# Density of states near the Fermi level and mean nearest-neighbour distance for a set of crystals of three elements

This table contains density of states near the Fermi level and mean nearest-neighbour distance of 10 crystals of three elements. The values come from TM calculations run in VASP 6.6.1. The mean atomic mass is not a calculated result. It follows from the chemical formula.

| crystal | DOS within 0.2 eV of the Fermi level (states/eV per atom) | mean nearest-neighbour distance (Å) | mean atomic mass (u) |
|---|---|---|---|
| Ca2VO4 (I4/mmm) | 0.31 | 2.016 | 27.9 |
| TiAl2Ni (P4/mmm) | 0.49 | 2.555 | 40.1 |
| CaCo2Ge2 (I4/mmm) | 0.41 | 2.464 | 60.6 |
| Cu3PSe4 (P-43m) | 0.31 | 2.339 | 67.2 |
| TlCuO2 (P6_3/mmc) | 0.54 | 1.943 | 75.0 |
| WMoN2 (P-6m2) | 0.54 | 2.175 | 77.0 |
| Zr3WSi2 (Fmm2) | 0.60 | 2.674 | 85.6 |
| WSiGe (F222) | 0.40 | 2.617 | 94.9 |
| Fe2PtSn (F-43m) | 0.41 | 2.670 | 106.4 |
| Zn3PbTe4 (Pm-3m) | 0.25 | 2.942 | 114.2 |

Crystals with a larger mean nearest-neighbour distance tend to have a higher mean atomic mass as well. The tendency does not hold for TiAl2Ni compared with TlCuO2. With mean nearest-neighbour distance values of 2.555 Å and 1.943 Å, their mean atomic masses are 40.1 u and 75.0 u, so the mean atomic mass of TiAl2Ni is lower. Likewise, CaCo2Ge2 has a larger mean nearest-neighbour distance than WMoN2 (2.464 Å against 2.175 Å) and yet a mean atomic mass that is lower (60.6 u against 77.0 u). Zn3PbTe4 has the largest mean nearest-neighbour distance, at 2.942 Å. TlCuO2 has the smallest, at 1.943 Å.